The density of states near the Fermi level and maximum atomic spin moment of 9 crystals of space group Pmm2 were calculated with TPSS by means of VASP 6.6.1. The values are reported in the table below. Prior to these calculations, the structures had been relaxed with PBE. The mean atomic mass given in the table is not a result of the calculations but follows directly from the formula.

| crystal | DOS within 0.2 eV of the Fermi level (states/eV per atom) | mean atomic mass (u) | max. spin moment of an atom (μB) |
|---|---|---|---|
| FeNi6Pt | 1.3 | 75 | 3.0 |
| MnNi4PdPt2 | 1.2 | 98 | 3.5 |
| MnNi4Pt2Ru | 1.1 | 98 | 3.6 |
| MnCoNi4Pt2 | 1.0 | 92 | 3.6 |
| Fe3Ni5 | 1.0 | 58 | 2.7 |
| Fe2Ni2PdPt3 | 0.8 | 115 | 3.2 |
| Fe3Co5 | 0.8 | 58 | 2.6 |
| Fe2Co3Ni2Pd | 0.7 | 64 | 2.9 |
| MnFeNi4Pt2 | 0.6 | 92 | 3.6 |

Of the crystals listed, 4 contain manganese. Their mean maximum atomic spin moment is 3.6 μB, against 2.9 μB for the others. The maximum atomic spin moment and the mean atomic mass are broadly related in the same sense, a larger maximum atomic spin moment usually going with a higher mean atomic mass. The tendency does not hold for MnCoNi4Pt2 and Fe2Ni2PdPt3. Here MnCoNi4Pt2 has the larger maximum atomic spin moment (3.6 μB, against 3.2 μB for Fe2Ni2PdPt3), but its mean atomic mass, 92 u, is lower than the 115 u found for Fe2Ni2PdPt3.